Poisson's ratio, Young's modulus and transverse speed of sound for a set of crystals that contain silicon

Using MACE-MPA-0 in MACE 0.3.16, we obtained the Poisson's ratio, Young's modulus and transverse speed of sound of 16 crystals that contain silicon. The table shows them.

```
crystal          structure  Poisson's ratio  Young's modulus (GPa)  transverse speed of sound (km/s)
Ta4SiC3              Pm-3m            0.247                 470.90                             3.780
VW2Si6                Immm            0.241                 412.67                             4.526
SiSn2N4             spinel            0.241                 304.32                             4.314
Ta3Si4Ge2             Fmm2            0.232                 264.37                             3.320
ZrTi3Si2Ge2             Pm            0.262                 214.00                             3.888
Nb4Co4SiGe3          P-43m            0.320                 211.70                             3.259
PtWMoSi3              Amm2            0.351                 209.26                             2.675
Ti3Co3Si2Ge          P-62m            0.316                 200.54                             3.494
NbCrSiC                R3m            0.315                 183.28                             3.362
Pd3Pt2RuSi3           Amm2            0.366                 154.81                             2.225
VRuSi         half-Heusler            0.360                 154.57                             3.012
ZrWSiC                 R3m            0.303                 151.44                             2.514
V4Ni4Si3Pb           P-43m            0.325                 144.36                             2.822
Mg2Si         antifluorite            0.230                  80.37                             4.045
BaZrAl4SiGe3            Pm            0.312                  74.48                             2.524
ZrSi4Ge4C             Imm2            0.364                  61.78                             2.330
```

A trend links the two properties. When the Poisson's ratio is higher, the transverse speed of sound is usually lower. ZrTi3Si2Ge2 and Ta3Si4Ge2 go against this trend. The Poisson's ratio of ZrTi3Si2Ge2 is higher (0.262 against 0.232). Yet its transverse speed of sound is higher: 3.888 km/s against 3.320 km/s. The transverse speed of sound ranges from 2.225 km/s for Pd3Pt2RuSi3 to 4.526 km/s for VW2Si6. Compare Ti3Co3Si2Ge and BaZrAl4SiGe3. Their Poisson's ratios, 0.316 and 0.312, are almost equal. Their transverse speeds of sound, 3.494 km/s and 2.524 km/s, are clearly different.

Calculations of this kind cannot confirm that each crystal can be made. Some of them exist only on paper.